For this part of the work we calculated the maximum shift of a host atom, maximum atomic spin moment and maximum gap near the Fermi level of 9 point defects in crystals that contain caesium, using PBEsol as implemented in Quantum ESPRESSO, and the results are collected in the table below.

| crystal | crystal structure | defect | max. shift of a host atom (Å) | max. spin moment of an atom (μB) | max. gap near the Fermi level (eV) |
|---|---|---|---|---|---|
| CsRbKCrF6 | F-43m | Cs-on-Rb antisite, cell of 40 atoms | 0.0 | 2.349 | 2.3 |
| CsHF2 | I4/mcm | Cu interstitial, cell of 33 atoms | 1.4 | 0.482 | 2.3 |
| Cs2BrCl | P4/mmm | Cl interstitial, +1.2% biaxial strain in the (001) plane, cell of 33 atoms | 0.7 | 0.352 | 2.9 |
| CsBrF4 | Immm | Cs vacancy, cell of 23 atoms | 0.2 | 0.062 | 3.4 |
| CsCl | CsCl type | Cs interstitial, cell of 33 atoms | 0.9 | 0.076 | 4.0 |
| CsKF2 | P4/mmm | Cs vacancy, cell of 31 atoms | 0.2 | 0.081 | 5.3 |
| CsF | rock salt | Cs vacancy, cell of 31 atoms | 0.2 | 0.073 | 5.5 |
| CsKH2F4 | I422 | Cs vacancy, −1.5% biaxial strain in the (001) plane, cell of 31 atoms | 1.0 | 0.080 | 6.6 |
| CsRbNaScF6 | F-43m | Na vacancy, cell of 39 atoms | 0.2 | 0.072 | 7.2 |

The largest maximum shift of a host atom in the table belongs to the Cu interstitial in CsHF2 (1.4 Å), and the smallest to the Cs-on-Rb antisite in CsRbKCrF6 (0.0 Å). Within this set, the maximum shift of a host atom does not follow the maximum atomic spin moment in any recognisable way. The Cs vacancy in CsKF2 and the Cs vacancy in CsKH2F4 have almost the same maximum atomic spin moment (0.081 μB and 0.080 μB), yet their maximum shift of a host atom differs clearly, at 0.2 Å and 1.0 Å.